Properties of crystals of three elements: formation energy and volume per atom

Using the unnamed code, the formation energy and volume per atom of 10 crystals of three elements were calculated with PBEsol. The results are tabulated below. The mean atomic mass is derived from the chemical formula rather than from the calculations.

```
crystal   structure  formation energy (eV/atom)  mean atomic mass (u)  volume per atom (Å³)
LaCuSn     P6_3/mmc                      -0.602                   107                24.079
HfSnSe4        Imma                      -0.777                   102                25.733
Co2CuPt          Cm                       0.031                    94                11.984
Nb3V3As2        R32                      -0.415                    73                14.668
SrTa2O6       P-31m                      -3.058                    61                14.264
CrMoP2        P-6m2                      -0.654                    52                13.047
CrWO6        P4/mmm                      -1.686                    41                12.727
Zr2V3N5        R-3m                      -1.382                    41                 9.752
CuBS2         I-42d                      -0.429                    35                13.759
MgTi2O5        Cmcm                      -3.077                    25                11.297
```

Of the listed crystals, HfSnSe4 has the largest volume per atom, at 25.733 Å³, and Zr2V3N5 the smallest, at 9.752 Å³. Crystals with a higher mean atomic mass mostly have a larger volume per atom as well. One exception is given by Co2CuPt and CuBS2, with values of mean atomic mass of 94 u and 35 u and values of volume per atom of 11.984 Å³ and 13.759 Å³. Here the crystal with the higher mean atomic mass, Co2CuPt, has the smaller volume per atom.